Computed distance to the site's neighbours and change in volume per atom: point defects in crystals that contain zirconium

For 8 point defects in crystals that contain zirconium, the distance to the site's neighbours and change in volume per atom were calculated with r2SCAN+D3(BJ). The calculations were run in the unnamed plane-wave code, and the results are collected in the table.

| crystal | crystal structure | defect | mean distance to neighbours (Å) | change in volume (%) |
|---|---|---|---|---|
| Zr2TiSe4S2 | P3m1 | Nb-doped, cell of 36 atoms | 2.609 | −1.632 |
| ZrHfTe2Se2 | P2/m | S-doped, cell of 24 atoms | 2.541 | −1.223 |
| Zr3Se4S2 | P-3m1 | P-doped, cell of 36 atoms | 2.559 | −0.909 |
| SrZrTeO6 | P312 | Ta-doped, cell of 54 atoms | 2.002 | −0.054 |
| ZrPdSn | half-Heusler | In-doped, cell of 24 atoms | 2.759 | 0.236 |
| ZrSiS | P4/nmm | 12.5% Ga | 2.674 | 0.478 |
| Ba2ZrO4 | I4/mmm | Cs-doped, cell of 35 atoms | 3.050 | 0.991 |
| ZrSe3 | P2_1/m | 16.7% Bi | 3.054 | 3.698 |

A tendency can be seen for the distance to the site's neighbours to be larger in crystals whose change in volume per atom is larger. This does not hold for every pair. Ta-doped SrZrTeO6 has a larger change in volume per atom than Nb-doped Zr2TiSe4S2 (−0.054 % against −1.632 %), but a smaller distance to the site's neighbours (2.002 Å against 2.609 Å). Among the listed crystals, 3 contain sulfur. Their mean change in volume per atom is −0.688 %, against 0.730 % for the others.